Exercise on crystals of space group R-3m: density and volume per atom

Using VASP at the rVV10 level, we computed the density and volume per atom of 11 crystals of space group R-3m. The table collects these results. Mind that the mean atomic mass was not calculated in the same sense as the other columns: it is fixed by the chemical formula.

| crystal | density (g/cm³) | volume per atom (Å³) | mean atomic mass (u) |
|---|---|---|---|
| GeB4 | 3.9 | 9.90 | 23.17 |
| KGaO2 | 4.6 | 12.70 | 35.20 |
| Hf2Si4C5 | 6.7 | 11.98 | 48.12 |
| RbYS2 | 3.6 | 27.46 | 59.62 |
| Ta2Al3Cu | 9.2 | 15.25 | 84.40 |
| GeSnSe2 | 5.5 | 26.19 | 87.32 |
| Sc2GeTe4 | 5.3 | 30.26 | 96.13 |
| Sc2SnTe4 | 5.4 | 31.87 | 102.72 |
| Sc2PbTe4 | 5.9 | 32.40 | 115.36 |
| SnSb2Te4 | 6.0 | 34.28 | 124.66 |
| Bi2Te2Se | 7.3 | 34.21 | 150.43 |

Compare the volume per atom with the mean atomic mass: where one is larger, the other is usually higher too. A counterexample is found in KGaO2 and Hf2Si4C5: 12.70 Å³ against 11.98 Å³ in volume per atom, so KGaO2 has the larger volume per atom, but 35.20 u against 48.12 u in mean atomic mass, so its mean atomic mass is lower.